## The density and volume per atom of crystals of space group P6/mmm

Below, the density and volume per atom of 6 crystals of space group P6/mmm are shown. These values were obtained from r2SCAN calculations in the unnamed plane-wave code. The mean atomic mass is not a result of the calculations. It follows from the formula.

| crystal | mean atomic mass (u) | density (g/cm³) | volume per atom (Å³) |
|---|---|---|---|
| Pb | 207 | 10.7 | 32 |
| Os | 190 | 21.9 | 14 |
| Cd2S | 86 | 6.2 | 23 |
| YbB2 | 65 | 9.3 | 12 |
| Cr | 52 | 7.1 | 12 |
| Al2Ru | 52 | 6.1 | 14 |

In most cases, a higher mean atomic mass goes with a larger volume per atom. Exceptions may occur. YbB2 is an exception. Its mean atomic mass is higher than that of Al2Ru (65 u against 52 u). Yet its volume per atom, 12 Å³, is smaller than that of Al2Ru, 14 Å³.